Maximum zone-centre phonon frequency without LO shift, birefringence and minimum direct gap for a set of crystals of space group I-4

This data set holds 8 crystals of space group I-4 with their maximum zone-centre phonon frequency without LO shift, birefringence and minimum direct gap, all calculated with PBE using VASP.

```json
[
  {"crystal": "LiZnPS4", "max. phonon at Γ, no LO shift (cm⁻¹)": 526, "birefringence, extraordinary less ordinary index": 0.035, "minimum direct gap (eV)": 3.07},
  {"crystal": "BaSrZrSnO6", "max. phonon at Γ, no LO shift (cm⁻¹)": 739, "birefringence, extraordinary less ordinary index": 0.022, "minimum direct gap (eV)": 3.76},
  {"crystal": "Mg2SiSnN4", "max. phonon at Γ, no LO shift (cm⁻¹)": 749, "birefringence, extraordinary less ordinary index": 0.095, "minimum direct gap (eV)": 2.32},
  {"crystal": "Zr2HfSiO8", "max. phonon at Γ, no LO shift (cm⁻¹)": 815, "birefringence, extraordinary less ordinary index": -0.070, "minimum direct gap (eV)": 4.16},
  {"crystal": "GeSnO4", "max. phonon at Γ, no LO shift (cm⁻¹)": 818, "birefringence, extraordinary less ordinary index": 0.015, "minimum direct gap (eV)": 2.93},
  {"crystal": "AlNO4", "max. phonon at Γ, no LO shift (cm⁻¹)": 917, "birefringence, extraordinary less ordinary index": 0.000, "minimum direct gap (eV)": 6.20},
  {"crystal": "SnSiO4", "max. phonon at Γ, no LO shift (cm⁻¹)": 920, "birefringence, extraordinary less ordinary index": 0.022, "minimum direct gap (eV)": 3.37},
  {"crystal": "TiSiO4", "max. phonon at Γ, no LO shift (cm⁻¹)": 1054, "birefringence, extraordinary less ordinary index": 0.000, "minimum direct gap (eV)": 4.21}
]
```

AlNO4 came out with the largest minimum direct gap (6.20 eV), while Mg2SiSnN4 had the smallest (2.32 eV). A higher birefringence tended to go with a smaller minimum direct gap in this table.

Not every pair followed it. BaSrZrSnO6 had a higher birefringence than GeSnO4 (0.022 against 0.015), but a minimum direct gap of 3.76 eV, which was larger than the 2.93 eV of GeSnO4. Of the crystals in the table, 4 contain tin. Their mean minimum direct gap was 3.09 eV, against 4.41 eV for the others.